**Distance to the site's neighbours and maximum atomic spin moment for a set of point defects in crystals that contain platinum**

The distance to the site's neighbours and maximum atomic spin moment of 14 point defects in crystals that contain platinum were computed with rev-vdW-DF2 in VASP. The table collects the results.

| crystal | crystal structure | defect | mean distance to neighbours (Å) | max. spin moment of an atom (μB) |
|---|---|---|---|---|
| Pt2Se3S | Pm | Cr-doped, cell of 24 atoms | 2.475 | 2.730 |
| PtSeS | P3m1 | Cr-doped, cell of 27 atoms | 2.441 | 2.665 |
| PtSnS4 | P3m1 | Cr-doped, cell of 24 atoms | 2.408 | 2.573 |
| NiPtTe2 | R3m | 14.3% Fe, +1% biaxial strain in the (0001) plane | 2.576 | 2.342 |
| PtSn2SeS5 | P3m1 | Fe-doped, cell of 36 atoms | 2.340 | 1.680 |
| Co2NiPt | Pmmm | 25% Zn | 2.585 | 1.677 |
| PtWTeS3 | P3m1 | Fe-doped, cell of 24 atoms | 2.514 | 1.660 |
| TaPtSe4 | P-3m1 | Fe-doped, cell of 24 atoms | 2.400 | 1.413 |
| Pt5Se3S7 | P3m1 | 20% Fe | 2.378 | 1.381 |
| ZrPtSe2S2 | P3m1 | V-doped, cell of 24 atoms | 2.504 | 1.268 |
| Pt3SeS5 | P3m1 | 8.33% Fe | 2.304 | 1.119 |
| Pt4Se5S3 | P3m1 | Fe-doped, cell of 36 atoms | 2.400 | 0.764 |
| Pt3TeSe2S3 | Cm | Fe-doped, cell of 27 atoms | 2.397 | 0.635 |
| TiPtTe2Se2 | P-3m1 | 25% Br | 2.691 | 0.000 |

No clear relation between the distance to the site's neighbours and the maximum atomic spin moment is apparent in these data.